Here you find calculated effective hole mass and minimum direct gap for 6 crystals that contain tin. The method is LDA, and the program is VASP. We did not relax the structures with the same method. The relaxation was done before, with r2SCAN+D3(BJ). The mean atomic mass is not a calculated result. It follows from the formula.

```
crystal  structure  mean atomic mass (u)  hole mass (mₑ)  minimum direct gap (eV)
SnPbI6          R3                135.91             1.0                     0.74
Sn4TeS7       P3m1                 68.91             0.5                     0.75
Sn2SeS3       C2/m                 68.76             0.4                     1.01
Sn2SeS3         Cm                 68.76             0.8                     0.76
ZrSn2S6       C2/m                 57.89             1.1                     0.84
ZnSnO2        P4mm                 54.02             0.8                     1.13
```

As a rule, a larger minimum direct gap comes with a lower mean atomic mass. There may be exceptions. Take Sn2SeS3 (C2/m) and ZrSn2S6. The minimum direct gap of Sn2SeS3 (C2/m) is larger (1.01 eV vs. 0.84 eV), but its mean atomic mass is higher (68.76 u vs. 57.89 u). This goes against the trend. Similar minimum direct gap does not mean similar mean atomic mass. SnPbI6 has 0.74 eV and Sn4TeS7 has 0.75 eV. But the mean atomic mass is 135.91 u for SnPbI6 and 68.91 u for Sn4TeS7.